## Point defects in crystals that contain cadmium: distance to the site's neighbours and change in volume per atom

The distance to the site's neighbours and change in volume per atom given here for 11 point defects in crystals that contain cadmium are computed values. They come from MACE-MPA-0 calculations carried out with MACE.

<table>
<tr><th>crystal</th><th>crystal structure</th><th>defect</th><th>mean distance to neighbours (Å)</th><th>change in volume (%)</th></tr>
<tr><td>MgZn3Cd2O6</td><td>P3m1</td><td>B-doped, cell of 36 atoms</td><td>1.547</td><td>−3.43</td></tr>
<tr><td>Zn2CdO3</td><td>Imm2</td><td>In-doped, cell of 30 atoms</td><td>2.102</td><td>2.43</td></tr>
<tr><td>Zn6CdO7</td><td>C2/m</td><td>7.14% N</td><td>2.172</td><td>−0.14</td></tr>
<tr><td>Mg2ZnCdO4</td><td>C2/m</td><td>25% N</td><td>2.205</td><td>2.42</td></tr>
<tr><td>CdAg2SnSeS3</td><td>Cm</td><td>Zn-doped, cell of 32 atoms</td><td>2.424</td><td>−1.07</td></tr>
<tr><td>BeCd2HgSe4</td><td>Pmm2</td><td>As-doped, cell of 32 atoms</td><td>2.492</td><td>−0.32</td></tr>
<tr><td>Cd4Te3Se</td><td>Pmm2</td><td>Sb-doped, cell of 32 atoms</td><td>2.801</td><td>1.27</td></tr>
<tr><td>Li2CdAu</td><td>Heusler</td><td>25% Hg</td><td>2.857</td><td>2.53</td></tr>
<tr><td>Cd2Pb2Se3S</td><td>Pm</td><td>25% Ga</td><td>2.869</td><td>1.72</td></tr>
<tr><td>Mg3CdTe3Se</td><td>Pmm2</td><td>In-doped, cell of 32 atoms</td><td>2.877</td><td>0.61</td></tr>
<tr><td>CdAg</td><td>CsCl type</td><td>12.5% Li</td><td>2.897</td><td>−0.63</td></tr>
</table>

The change in volume per atom of Li2CdAu with 25% Hg is the largest in this set, at 2.53 %. At the other end, B-doped MgZn3Cd2O6 has a change in volume per atom of −3.43 %. No clear trend links the change in volume per atom to the distance to the site's neighbours here.